Calculations with SevenNet-0 in SevenNet were carried out for 9 crystals of space group Cm, and the resulting formation energy and longitudinal speed of sound are collected in the table. The mean atomic mass in the table is not a result of the calculations but follows directly from the formula.

```
crystal         formation energy (eV/atom)  mean atomic mass (u)  longitudinal speed of sound (km/s)
Cs3Mg3BrCl8                        -2.0036                 55.68                               3.127
Zr4Se3S5                           -1.4331                 63.51                               3.511
Co2CuRu                             0.1842                 70.62                               4.841
Hf2TaNi2Si3                        -0.8261                 92.45                               4.952
MgZn6CdO8                          -1.5537                 41.06                               5.730
Mg5SnO6                            -2.3127                 28.02                               5.864
Si7Ge3                             -0.0100                 41.45                               6.298
Al2GaInSiO8                        -2.3635                 30.35                               7.263
Mg3ScAl3In2O12                     -2.6587                 29.54                               7.400
```

In terms of longitudinal speed of sound, Mg3ScAl3In2O12 comes out on top with 7.400 km/s, and Cs3Mg3BrCl8 at the bottom with 3.127 km/s. Where a crystal has a higher longitudinal speed of sound than another, its mean atomic mass is in most cases lower. Exceptions exist, such as Hf2TaNi2Si3 compared with Cs3Mg3BrCl8. The longitudinal speed of sound of Hf2TaNi2Si3 (4.952 km/s) is higher than that of Cs3Mg3BrCl8 (3.127 km/s), but its mean atomic mass (92.45 u) is higher than 55.68 u. The mean longitudinal speed of sound is 6.564 km/s for the 4 crystals that contain oxygen and 4.546 km/s for all others in the table. These results say nothing about whether all the crystals can be produced. Some of them are purely hypothetical.